## Results for sheets that contain hafnium: minimum direct gap and electron affinity

Below: minimum direct gap and electron affinity for 19 sheets that contain hafnium, as calculated with LDA in GPAW 26.7.0. Structures used here came from an earlier relaxation with PBE+D3(BJ).

| crystal | form | minimum direct gap (eV) | electron affinity (eV) |
|---|---|---|---|
| HfSnS4 | single layer | 0.84 | 6.6 |
| Hf2TiSnS8 | 2 layers | 0.53 | 6.2 |
| HfTiS4 | single layer | 0.25 | 5.9 |
| ZrHf2TiS8 | 2 layers | 0.42 | 5.9 |
| Hf3TiS8 | single layer | 0.56 | 5.8 |
| ZrHfS4 | 2 layers | 0.83 | 5.7 |
| Zr3HfS8 | 2 layers | 0.89 | 5.6 |
| HfS2 | turned 180°, S over S | 1.70 | 5.6 |
| Zr2Hf2Se3S5 | single layer | 0.52 | 5.6 |
| ZrHf2Se3S3 | 2 layers | 0.55 | 5.5 |
| Hf3Se2S4 | 2 layers | 0.67 | 5.5 |
| ZrHf2Se4S2 | 2 layers | 0.46 | 5.5 |
| ZrHfSe4 | 2 layers | 0.22 | 5.4 |
| ZrHfSe3S | single layer | 0.45 | 5.4 |
| Hf4Se3S5 | single layer | 0.66 | 5.4 |
| HfSe2 | parallel, Se over a deeper Se | 1.21 | 5.4 |
| HfPt2Se6 | single layer | 0.87 | 4.8 |
| LiHf2CuSe5 | 2 layers | 0.26 | 4.6 |
| HfO2 | single layer | 4.90 | 3.7 |

No clear relation between the electron affinity and the minimum direct gap was seen in this table.